### Mean nearest-neighbour distance, density, Poisson's ratio and elastic constant C11 of crystals of space group Pm-3m, computed values

The mean nearest-neighbour distance, density, Poisson's ratio and elastic constant C11 of the 16 crystals of space group Pm-3m in the following table are calculated values, obtained with PET-OMat-S as implemented in UPET.

```
crystal   mean nearest-neighbour distance (Å)  density (g/cm³)  Poisson's ratio  C11 (GPa)
Co4N                                     2.01              8.1            0.298        387
Mn3GaN                                   2.05              7.7            0.297        270
Ti3NbN4                                  2.16              6.1            0.269        536
V3CdN                                    2.18              7.1            0.371        268
Zr3VC4                                   2.30              6.4            0.211        468
Mg3InC                                   2.44              3.6            0.257        107
Sc3TlC                                   2.47              6.2            0.167        202
Sc3PbC                                   2.47              6.2            0.185        209
SrEu3O4                                  2.56              7.5            0.228        190
Ca3SiN                                   2.60              2.4            0.209        110
Ca3GeN                                   2.61              3.1            0.218        101
Ca3GeP                                   2.92              2.4            0.244         85
Ca3GeAs                                  2.98              2.7            0.246         81
Cd4Te3S                                  3.00              6.6            0.297         90
Sr4TeSe3                                 3.21              4.5            0.233         87
Bi                                       3.28              9.8            0.321         97
```

- The elastic constant C11 and the mean nearest-neighbour distance tend to move in opposite directions: where the elastic constant C11 is higher, the mean nearest-neighbour distance is mostly smaller.
- The tendency does not hold for every pair. Bi has the higher elastic constant C11 (97 GPa against 85 GPa for Ca3GeP), yet its mean nearest-neighbour distance of 3.28 Å is larger than that of Ca3GeP, at 2.92 Å.
- Another case of this kind is found in Ti3NbN4 and Co4N. At 536 GPa, the elastic constant C11 of Ti3NbN4 is higher than the 387 GPa of Co4N, but the mean nearest-neighbour distance of Ti3NbN4, 2.16 Å, is larger than the 2.01 Å of Co4N.
- The 4 crystals that contain calcium have a mean elastic constant C11 of 94 GPa, while the remaining ones average 243 GPa.